# Band gap and maximum atomic spin moment across a set of crystals that contain zinc

In VASP 6.6.1, with PBEsol+U, the band gap and maximum atomic spin moment were calculated for 8 crystals that contain zinc, and the table reports the results. Structures used here come from an earlier relaxation with PBEsol.

```
crystal    structure  band gap (eV)  max. spin moment of an atom (μB)
ZnCdNi4O8        I-4          0.231                               1.1
MnZnSe2         C2/m          0.830                               4.5
Pr2TiZnO6      Fm-3m          0.000                               1.9
ZnCoTe2        P-4m2          1.257                               2.3
ZnCdNi4O8      F-43m          0.000                               1.3
Zn3CoO4           Pm          1.249                               2.7
MnZnSe2           Cm          1.568                               4.5
ZnNi2O4       spinel          0.000                               1.3
```

Taken over the whole table, a larger band gap is mostly found together with a larger maximum atomic spin moment. With a maximum atomic spin moment of 4.5 μB, MnZnSe2 (C2/m) exceeds ZnCoTe2 (2.3 μB) in this respect, yet the band gap of MnZnSe2 (C2/m), 0.830 eV, is smaller than that of ZnCoTe2, 1.257 eV. A further case runs counter to this pattern. Of the two, Pr2TiZnO6 has the larger maximum atomic spin moment (1.9 μB, against 1.1 μB for ZnCdNi4O8 (I-4)), and still its band gap is smaller, with 0.000 eV compared with 0.231 eV. Whether every one of these crystals can actually be made is not something these calculations can show. Some of them exist only on paper.